Below are work function and density of states near the Fermi level for 8 films that contain zirconium. These are calculated values, obtained with r2SCAN+SOC in the unnamed code. Relaxation of the structures was done earlier with PBEsol, not with the method used here.

```json
[
  {"crystal": "ZrTa2Si3C6(11-20)", "crystal structure": "–", "film": "10 Å, Zr at the surface", "work function (eV)": 2.9, "DOS within 0.2 eV of the Fermi level (states/eV per atom)": 0.3},
  {"crystal": "ZrPtGe2(010)", "crystal structure": "Pmn2_1", "film": "18.6 Å", "work function (eV)": 3.8, "DOS within 0.2 eV of the Fermi level (states/eV per atom)": 0.4},
  {"crystal": "ZrTaCu(100)", "crystal structure": "I4mm", "film": "5.8 Å", "work function (eV)": 4.1, "DOS within 0.2 eV of the Fermi level (states/eV per atom)": 1.0},
  {"crystal": "Zr2NbC2N(10-10)", "crystal structure": "P-3m1", "film": "5.6 Å", "work function (eV)": 3.8, "DOS within 0.2 eV of the Fermi level (states/eV per atom)": 0.6},
  {"crystal": "ZrC(110)", "crystal structure": "–", "film": "8 Å, Zr at the surface", "work function (eV)": 3.5, "DOS within 0.2 eV of the Fermi level (states/eV per atom)": 0.4},
  {"crystal": "ZrWC2(11-20)", "crystal structure": "P-6m2", "film": "4.6 Å", "work function (eV)": 3.9, "DOS within 0.2 eV of the Fermi level (states/eV per atom)": 0.7},
  {"crystal": "ZrTiSi2(100)", "crystal structure": "Pmn2_1", "film": "3.7 Å", "work function (eV)": 4.0, "DOS within 0.2 eV of the Fermi level (states/eV per atom)": 0.6},
  {"crystal": "Zr2CN(110)", "crystal structure": "P4/mmm", "film": "13.8 Å", "work function (eV)": 2.9, "DOS within 0.2 eV of the Fermi level (states/eV per atom)": 0.2}
]
```

A higher density of states near the Fermi level tends to go with a larger work function. This is a tendency, not a strict rule. The tendency does not hold for ZrWC2(11-20) and ZrTiSi2(100). Here ZrWC2(11-20) has the higher density of states near the Fermi level, 0.7 states/eV per atom against 0.6 states/eV per atom, but a smaller work function, 3.9 eV against 4.0 eV. Splitting the table, the 5 crystals that contain carbon average 3.4 eV in work function. The others average 4.0 eV.